## Crystals that contain cobalt: bulk modulus, shear modulus and elastic constant C44

For 6 crystals that contain cobalt we computed the bulk modulus, shear modulus and elastic constant C44 with PBEsol in the unnamed code, and the results are collected in the table.

```
crystal        structure  bulk modulus (GPa)  shear modulus (GPa)  C44 (GPa)
AlCoCuRu            P4mm               203.3                   84     151.14
Al2Co       antifluorite               125.1                   53      48.75
Al4CoNiRu2        I4/mmm               197.0                  110     124.29
TiAlCoRu           F-43m               216.9                  126     122.05
CoSi2           fluorite               194.5                   73      93.73
CoGe2           fluorite               140.3                   41      42.87
```

In the elastic constant C44 column the two ends are AlCoCuRu and CoGe2: AlCoCuRu has the highest elastic constant C44 with 151.14 GPa, and CoGe2 the lowest elastic constant C44 with 42.87 GPa. There is a tendency in the table: a higher shear modulus mostly comes with a higher elastic constant C44. Compare TiAlCoRu with AlCoCuRu. Although TiAlCoRu has a higher shear modulus (126 GPa versus 84 GPa), its elastic constant C44 is lower (122.05 GPa versus 151.14 GPa). For the 3 crystals that contain ruthenium, the elastic constant C44 averages 132.49 GPa, compared with 61.78 GPa for all the others.

These results do not establish that all of the crystals can be made. Some of them have so far existed only on paper.